# Calculation of transverse speed of sound, density, longitudinal speed of sound and isotopically pure lattice thermal conductivity at 300 K for crystals of three elements

Below, 8 crystals of three elements are listed together with their transverse speed of sound, density, longitudinal speed of sound and isotopically pure lattice thermal conductivity at 300 K, which were obtained from PBEsol calculations in VASP.

```
crystal      structure  transverse speed of sound (km/s)  density (g/cm³)  longitudinal speed of sound (km/s)  lattice thermal conductivity at 300 K, single isotopes (W/(m K))
MgZn3Se4         I-42m                             2.231            4.774                               4.389                                                              12.2
Ga2HgS4            I-4                             2.139            5.005                               3.785                                                               3.1
B2PN            Pmc2_1                             8.213            3.223                              12.769                                                             158.9
Hg4SeS3           Pmm2                             1.399            7.697                               3.178                                                               1.0
ZnBeS2           I-42d                             3.709            3.485                               6.593                                                              23.6
In3Sb2As          Imm2                             1.983            5.661                               3.667                                                               9.9
TiPtGe    half-Heusler                             2.518           10.111                               5.005                                                              28.2
Sr6ZrO8          Fm-3m                             3.487            4.812                               5.961                                                               4.6
```

When the crystals are sorted by transverse speed of sound, they stand in exactly the same order as when sorted by longitudinal speed of sound.